**The effective electron mass, lattice parameter a and effective hole mass of crystals of space group R3m that contain phosphorus from calculation**

The table lists the effective electron mass, lattice parameter a and effective hole mass of 8 crystals of space group R3m that contain phosphorus, calculated with LDA in GPAW.

| crystal | electron mass (mₑ) | a (Å) | hole mass (mₑ) |
|---|---|---|---|
| GaInP2 | 0.1 | 3.9753 | 0.160 |
| AlCdPS | 0.2 | 3.9156 | 0.330 |
| GaBAsP | 0.3 | 3.5905 | 0.220 |
| Al2AsP | 0.3 | 3.9139 | 0.280 |
| AlBP2 | 0.3 | 3.4818 | 0.349 |
| AlInP2 | 0.3 | 3.9771 | 0.249 |
| GaAlP2 | 0.3 | 3.8258 | 0.261 |
| ScGaAsP | 0.5 | 4.0058 | 0.283 |

The largest lattice parameter a in the table was found for ScGaAsP, at 4.0058 Å, and the smallest for AlBP2, at 3.4818 Å. Within this set of crystals, the lattice parameter a showed no clear dependence on the effective hole mass.